# Values of band gaps for crystals of space group Fm-3m that contain oxygen

This table gives calculated band gaps for 19 crystals of space group Fm-3m that contain oxygen. The calculations used HSE06 and were run in the unnamed plane-wave code. Before these calculations, all structures had been relaxed using PBEsol. Values of the mean atomic mass come from the chemical formula alone and are not outputs of the calculations.

| crystal | band gap (eV) | mean atomic mass (u) |
|---|---|---|
| Ba2ZrTiO6 | 3.92 | 51.0 |
| Ba2TaRuO6 | 0.00 | 65.3 |
| BaSrTi2O6 | 3.32 | 41.7 |
| La2AlRuO6 | 0.00 | 50.2 |
| Ba2TaAlO6 | 5.21 | 57.9 |
| La2TiCoO6 | 0.00 | 48.1 |
| WTeO6 | 3.14 | 50.9 |
| Sr2ZrTiO6 | 4.01 | 41.0 |
| Sr2HfSnO6 | 5.81 | 56.8 |
| La2TiZnO6 | 3.94 | 48.7 |
| K2TaNbO6 | 3.17 | 44.8 |
| Mg2ZrTiO6 | 2.52 | 28.4 |
| BaTi2PbO6 | 3.09 | 53.6 |
| Ba2TiRuO6 | 0.00 | 52.0 |
| WSeO6 | 2.20 | 44.9 |
| Ba2TiMoO6 | 0.00 | 51.4 |
| Ca2ZrTiO6 | 4.06 | 31.5 |
| K2TaSbO6 | 4.40 | 47.7 |
| Pr2TiCoO6 | 0.00 | 48.5 |

The band gap and the mean atomic mass of these crystals show no evident connection. A mean band gap of 0.00 eV is found for the 3 crystals that contain ruthenium, against 3.05 eV for all others in the table.